For 11 crystals that contain selenium, the band gap and effective hole mass were determined by calculation. The method was PBE and the code was VASP. Values of the mean atomic mass are derived from the formula rather than from the calculations.

```
crystal              mean atomic mass (u)  band gap (eV)  hole mass (mₑ)
HgPb3Se2S2 (Cm)                     130.5            0.5             0.5
ScInSe3 (Cm)                         79.3            0.6             0.4
Cd7Se2S5 (R3m)                       78.9            0.6             0.3
Mg3ZnCd2Hg2Se8 (Cm)                  87.3            0.8             0.2
Cd3PbSe2S2 (Pm)                      95.8            0.8             0.9
Zn4TeSeS2 (Pm)                       66.5            0.9             0.3
Na2BiSbSe4 (Imma)                    86.6            1.0             0.9
MgGa2Se4 (I-42m)                     68.5            1.1             0.7
Zn4TeSe2S (I-42m)                    72.4            1.2             0.2
ZnSn2SeS2 (P3m1)                     74.3            1.3             0.9
MgZn4CdSe2S4 (C222)                  57.0            1.6             0.4
```

The largest band gap in the table belongs to MgZn4CdSe2S4 (1.6 eV), and the smallest to HgPb3Se2S2 (0.5 eV). On the whole, the data show an inverse tendency, with a lower mean atomic mass mostly found alongside a larger band gap. Comparing ZnSn2SeS2 with Zn4TeSeS2 illustrates a departure from the trend. With a band gap of 1.3 eV against 0.9 eV, ZnSn2SeS2 might be expected to follow the pattern, yet its mean atomic mass of 74.3 u is higher than the 66.5 u found for Zn4TeSeS2. A mean band gap of 1.2 eV is obtained for the 5 crystals that contain zinc, as opposed to 0.8 eV for the rest of the set.